The table lists the ionisation energy and minimum direct gap of 8 films with (10-10) faces, calculated with RPBE in SIESTA 5.4.2. Before these calculations, all structures had been relaxed with PBEsol.

```
crystal	crystal structure	film	ionisation energy (eV)	minimum direct gap (eV)
K2GeF6(10-10)	P-3m1	19.5 Å	6.97	6.21
BN(10-10)	wurtzite	8.8 Å	6.25	4.67
MgS(10-10)	P6_3mc	10.4 Å	5.84	2.81
Ga3As2P(10-10)	P6_3mc	3.4 Å	5.06	2.01
SiC(10-10)	P6_3mc	10.7 Å, H-capped	4.94	2.65
AlGa3In2As6(10-10)	P31m	18.4 Å	4.66	0.97
Ge(10-10)	R-3	9.3 Å, H-capped	4.31	0.91
Sr4Se3S(10-10)	R-3m	6.3 Å	3.82	1.54
```

As a rule, where the minimum direct gap is larger, the ionisation energy is higher too. One exception is SiC(10-10). Its minimum direct gap is larger than that of Ga3As2P(10-10), 2.65 eV against 2.01 eV, but its ionisation energy is lower, 4.94 eV against 5.06 eV. Of all entries, K2GeF6(10-10) has the largest minimum direct gap (6.21 eV) and Ge(10-10) the smallest (0.91 eV).